We calculated the surface energy, electron affinity and minimum direct gap of 14 films that contain arsenic with PBE, using Quantum ESPRESSO 7.5, and collected the results in this table.

| crystal | crystal structure | film | surface energy (J/m²) | electron affinity (eV) | minimum direct gap (eV) |
|---|---|---|---|---|---|
| Al5As3P2(11-20) | R3m | 6.0 Å | 0.813 | 5.06 | 0.391 |
| Al2Ga3AsP4(11-20) | R3m | 5.9 Å | 0.807 | 4.96 | 0.537 |
| Al2GaAs2P(100) | I-4m2 | 8.0 Å | 0.712 | 4.16 | 1.573 |
| Ca4AsPI2(010) | C2/m | 6.5 Å | 0.701 | 2.83 | 0.730 |
| Al6Sb2AsP3(100) | C2 | 6.1 Å | 0.662 | 4.91 | 0.555 |
| AlGa2As3(010) | Imm2 | 18.3 Å | 0.549 | 4.10 | 1.014 |
| AlBAs2(11-20) | R3m | 9.3 Å | 0.521 | 4.48 | 0.874 |
| GaIn2As3(11-20) | P3m1 | 6.4 Å | 0.478 | 4.43 | 0.855 |
| ZnAs(010) | Pbca | 11.0 Å | 0.456 | 3.96 | 1.052 |
| In5AsP4(100) | Imm2 | 4.2 Å | 0.443 | 3.58 | 1.753 |
| GaAs(110) | zinc blende | 4.1 Å | 0.437 | 3.72 | 1.734 |
| Ga5Sb3As2(11-20) | R3m | 8.5 Å | 0.428 | 3.96 | 0.887 |
| In3AsPN(11-20) | P3m1 | 4.0 Å | 0.286 | 3.86 | 1.454 |
| HgGeAsN(11-20) | P3m1 | 3.9 Å | 0.224 | 3.59 | 1.667 |

The highest surface energy in the table belongs to Al5As3P2(11-20), at 0.813 J/m², and the lowest surface energy belongs to HgGeAsN(11-20), at 0.224 J/m². On the whole, a larger minimum direct gap goes along with a lower surface energy in this table. Al2GaAs2P(100) and GaIn2As3(11-20) go against the trend. With 1.573 eV against 0.855 eV, Al2GaAs2P(100) has the larger minimum direct gap, yet its surface energy of 0.712 J/m² is higher than the 0.478 J/m² of GaIn2As3(11-20). The 6 crystals that contain aluminium have a mean surface energy of 0.677 J/m², the others one of 0.432 J/m².